# Calculated values of work function and density of states near the Fermi level across films that contain copper

The table that follows reports the work function and density of states near the Fermi level of 9 films that contain copper, each calculated with PBE+D3(BJ) in CP2K. The calculations start from structures that had already been relaxed with PBEsol.

| crystal | crystal structure | film | work function (eV) | DOS within 0.2 eV of the Fermi level (states/eV per atom) |
|---|---|---|---|---|
| LuInCu2(110) | Heusler | 4.6 Å | 3.545 | 0.499 |
| MgCuBi(110) | half-Heusler | 11.2 Å | 4.110 | 0.211 |
| Al3Cu2(010) | C2/m | 4.4 Å | 4.122 | 0.410 |
| BaCu2As2(101) | I4/mmm | 3.9 Å | 4.333 | 0.339 |
| Cu2AgAuSn2(100) | I4mm | 6.2 Å | 4.386 | 0.322 |
| Cu3Sn(100) | Pmmn | 4.3 Å | 4.582 | 0.487 |
| CuO(101) | P4_2/mmc | 7.6 Å | 5.422 | 0.671 |
| ZnCuSe2(11-20) | R3m | 7.8 Å | 5.507 | 0.541 |
| CuAgO4(110) | Imma | 8.1 Å | 7.001 | 0.892 |

The density of states near the Fermi level ranges from 0.211 states/eV per atom for MgCuBi(110) up to 0.892 states/eV per atom for CuAgO4(110). Crystals with a higher density of states near the Fermi level tend to have a larger work function as well. An exception is LuInCu2(110): its density of states near the Fermi level is higher than that of Cu2AgAuSn2(100) (0.499 states/eV per atom against 0.322 states/eV per atom), yet its work function is smaller (3.545 eV against 4.386 eV).